# Calculated minimum direct gap and electron affinity of films with (001) faces that contain oxygen

Please find below the minimum direct gap and electron affinity of 10 films with (001) faces that contain oxygen, which I calculated with HSE06@PBE in GPAW. For the structures themselves, I relied on an earlier relaxation with PBEsol.

| crystal | crystal structure | film | minimum direct gap (eV) | electron affinity (eV) |
|---|---|---|---|---|
| BaO(001) | rock salt | 16.8 Å | 3.435 | 0.907 |
| CsSbO2(001) | C2/c | 4.7 Å | 3.751 | 1.645 |
| Ta3In3Se4O8(001) | – | 8 Å, Se at the surface | 1.715 | 5.141 |
| SiGeO4(001) | P-42_1m | 11.2 Å | 2.886 | 4.912 |
| Ba2PbO4(001) | I4/mmm | 13.3 Å | 3.068 | 2.354 |
| SnO2(001) | rutile | 9.6 Å | 2.250 | 5.729 |
| CaO(001) | rock salt | 14.3 Å | 4.341 | 0.985 |
| SiO2(001) | C2/c | 13.7 Å | 3.946 | 4.123 |
| ZrO2(001) | P4_2/mnm | 4.9 Å | 4.367 | 1.536 |
| CsCNO(001) | Pnma | 11.2 Å | 5.697 | 0.961 |

There is a general tendency for the electron affinity to be smaller where the minimum direct gap is larger. This does not hold for ZrO2(001) and BaO(001). The minimum direct gap of ZrO2(001) is larger, at 4.367 eV against 3.435 eV, but its electron affinity is larger, at 1.536 eV against 0.907 eV. Of the crystals in the table, CsCNO(001) has the largest minimum direct gap, at 5.697 eV, and Ta3In3Se4O8(001) has the smallest minimum direct gap, at 1.715 eV.